## Calculated band gap and volume per atom for crystals of space group C2 that contain tellurium

The table lists band gap and volume per atom for 13 crystals of space group C2 that contain tellurium, calculated with PBEsol in VASP 6.6.1. The mean atomic mass is not a calculated result. It follows from the formula. The band gaps here come from PBEsol, which usually gives values smaller than those measured.

<table>
<tr><th>crystal</th><th>band gap (eV)</th><th>mean atomic mass (u)</th><th>volume per atom (Å³)</th></tr>
<tr><td>Zn2Cd2Te3Se</td><td>0.8</td><td>102.2</td><td>29.368</td></tr>
<tr><td>Sn2Pb3Te3SeS</td><td>0.0</td><td>135.3</td><td>29.989</td></tr>
<tr><td>KInP2Te7</td><td>0.0</td><td>100.8</td><td>33.531</td></tr>
<tr><td>Li2Ga2TeSe3</td><td>2.0</td><td>64.7</td><td>24.487</td></tr>
<tr><td>In2Ag2TeS3</td><td>0.2</td><td>83.6</td><td>25.851</td></tr>
<tr><td>Hg6TeSe3S2</td><td>0.0</td><td>136.0</td><td>28.633</td></tr>
<tr><td>Mg3ZnTe2Se2</td><td>1.9</td><td>68.9</td><td>28.385</td></tr>
<tr><td>Li2Ga2TeO3</td><td>1.9</td><td>41.1</td><td>17.123</td></tr>
<tr><td>Li2Ga2TeS3</td><td>2.5</td><td>47.1</td><td>21.763</td></tr>
<tr><td>Al3InHg2Te8</td><td>0.8</td><td>115.6</td><td>32.562</td></tr>
<tr><td>Fe2Cu2Te3S</td><td>0.0</td><td>81.7</td><td>21.149</td></tr>
<tr><td>AlGaAg2Te2Se2</td><td>0.6</td><td>90.7</td><td>26.939</td></tr>
<tr><td>Mg2CdHg3Te6</td><td>0.3</td><td>127.4</td><td>34.117</td></tr>
</table>

Averaged over the 3 crystals that contain lithium, the band gap is 2.1 eV. The remaining entries average 0.5 eV. Crystals with a larger band gap mostly have a lower mean atomic mass. The trend breaks for Al3InHg2Te8 and Fe2Cu2Te3S. Although the band gap of Al3InHg2Te8 is larger, at 0.8 eV against 0.0 eV, its mean atomic mass of 115.6 u is higher than the 81.7 u of Fe2Cu2Te3S.